## Calculated surface energy, work function and density of states near the Fermi level of films that contain magnesium

Calculated with r2SCAN in VASP 6.6.1, the surface energy, work function and density of states near the Fermi level of 13 films that contain magnesium are collected in the table below.

```
crystal          crystal structure    film  surface energy (J/m²)  work function (eV)  DOS within 0.2 eV of the Fermi level (states/eV per atom)
Mg3Sn(0001)               P6_3/mmc  10.3 Å                   0.52                 3.7                                                      0.364
MgCuSb(110)           half-Heusler  10.9 Å                   0.84                 4.0                                                      0.149
BaMgSi(100)                 P4/nmm  11.5 Å                   0.86                 2.9                                                      0.181
LaMg2Zn2(100)               I4/mmm   6.5 Å                   1.00                 3.3                                                      0.757
MgSc(110)                CsCl type  15.1 Å                   1.18                 3.9                                                      1.291
Mg2Sc6O(111)                 Fm-3m  15.6 Å                   1.26                 3.9                                                      0.945
MgGaAu2(10-10)            P6_3/mmc  11.4 Å                   1.29                 4.2                                                      0.335
MgGaNi2(110)               Heusler   8.3 Å                   1.30                 4.3                                                      0.477
Mg2Cu3Si(10-10)           P6_3/mmc   8.6 Å                   1.35                 4.0                                                      0.300
MgSc2Ga2(100)               P4/mbm   3.6 Å                   1.52                 3.4                                                      1.136
MgPd2Pt5(100)               I4/mmm   9.7 Å                   2.00                 5.2                                                      1.128
MgB2(10-11)                 P6/mmm   6.3 Å                   2.04                 3.7                                                      0.351
MgAlB4(100)                   Immm   4.6 Å                   2.75                 4.7                                                      0.338
```

At the top of the density of states near the Fermi level range sits MgSc(110) with 1.291 states/eV per atom. At the bottom is MgCuSb(110) with 0.149 states/eV per atom. No clear relation between density of states near the Fermi level and surface energy shows up in this table.